Calculated values only: density of states near the Fermi level and change in volume per atom of 10 point defects in crystals that contain hafnium, obtained with CP2K at the PBEsol level.

| crystal | crystal structure | defect | DOS within 0.4 eV of the Fermi level (states/eV per atom) | change in volume (%) |
|---|---|---|---|---|
| Zr3HfN4 | Cmmm | 25% P | 0.31 | 13.15 |
| HfTi3N2 | Pmn2_1 | 25% C | 0.53 | 1.49 |
| HfNi2Si2 | I4/mmm | 25% Cu | 0.44 | 1.18 |
| Hf2SiAs3 | P-4m2 | 25% Zr | 0.30 | 0.66 |
| Hf2Pd | I4/mmm | 25% Zr | 0.65 | 0.41 |
| HfMo2 | cubic Laves | 25% Sc | 0.66 | 0.00 |
| ZrHfSbAs | P6_3mc | Ta-doped, cell of 32 atoms | 0.29 | -0.81 |
| HfFe2 | cubic Laves | 25% Ta | 0.84 | -1.65 |
| ZrHfN2 | P3m1 | 25% Ta | 0.25 | -1.92 |
| YZrHf2 | Pmm2 | 25% W | 1.14 | -4.16 |

For these entries, change in volume per atom and density of states near the Fermi level appear unrelated. The density of states near the Fermi level ranges from 0.25 states/eV per atom for ZrHfN2 with 25% Ta to 1.14 states/eV per atom for YZrHf2 with 25% W. The 3 crystals that contain nitrogen have a mean density of states near the Fermi level of 0.36 states/eV per atom. The others average 0.62 states/eV per atom.